Using VASP at the LAK level, we obtain the formation energy, density of states near the Fermi level and mean nearest-neighbour distance for 12 crystals that contain niobium. The table below summarizes them. The mean atomic mass does not come from the calculations. It follows directly from the formula.

```
crystal             formation energy (eV/atom)  DOS within 0.2 eV of the Fermi level (states/eV per atom)  mean nearest-neighbour distance (Å)  mean atomic mass (u)
Ti3NbMoN5 (I4mm)                        -1.334                                                       0.50                                 2.14                    40
NbWSi2Ge2 (Cmmm)                        -0.095                                                       0.25                                 2.68                    80
ZrNbB4 (P6/mmm)                         -0.861                                                       0.24                                 2.05                    38
Ta5NbSb2 (P-4m2)                        -0.165                                                       0.33                                 2.75                   155
NbGe2 (P6_222)                          -0.250                                                       0.41                                 2.70                    79
TiNbCN (P4/mmm)                         -1.097                                                       0.39                                 2.21                    42
BaSrZrNbO6 (F-43m)                      -3.327                                                       0.25                                 2.24                    51
TiTaNbN3 (Imm2)                         -1.281                                                       0.33                                 2.15                    61
NbSiC2 (P-4m2)                           0.235                                                       0.72                                 1.98                    36
TiNbSi4 (Amm2)                          -0.378                                                       0.39                                 2.51                    42
Nb5C2N3 (P-6m2)                         -0.881                                                       0.44                                 2.25                    53
NbB2 (I4_1/amd)                         -0.720                                                       0.32                                 2.00                    38
```

NbSiC2 shows the highest density of states near the Fermi level in the table (0.72 states/eV per atom), while ZrNbB4 shows the lowest (0.24 states/eV per atom). In this table the density of states near the Fermi level and the mean atomic mass show no clear relation. For the 3 crystals that contain carbon, the density of states near the Fermi level averages 0.52 states/eV per atom. The remaining crystals average 0.34 states/eV per atom.